Volume per atom and Debye temperature of crystals with the cubic perovskite structure, calculated values

The table below gives the volume per atom and Debye temperature of 7 crystals with the cubic perovskite structure, all calculated with RPBE in SIESTA 5.4.2.

| crystal | volume per atom (Å³) | elastic Debye temperature (K) |
|---|---|---|
| CsCdCl3 | 31.44 | 198.55 |
| RbHgF3 | 20.24 | 211.62 |
| SrZrO3 | 14.91 | 559.11 |
| ZrSnO3 | 14.82 | 476.50 |
| RbNiF3 | 14.72 | 397.62 |
| ZrGeO3 | 14.38 | 519.21 |
| SrTiO3 | 12.47 | 653.28 |

The Debye temperature is highest for SrTiO3 (653.28 K) and lowest for CsCdCl3 (198.55 K). Crystals with a higher Debye temperature mostly have a smaller volume per atom, though not without exceptions. An exception is SrZrO3: its Debye temperature is higher than that of RbNiF3 (559.11 K against 397.62 K), yet its volume per atom is larger (14.91 Å³ against 14.72 Å³). Averaged over the 4 crystals that contain oxygen, the Debye temperature is 552.02 K, against 269.26 K for the rest.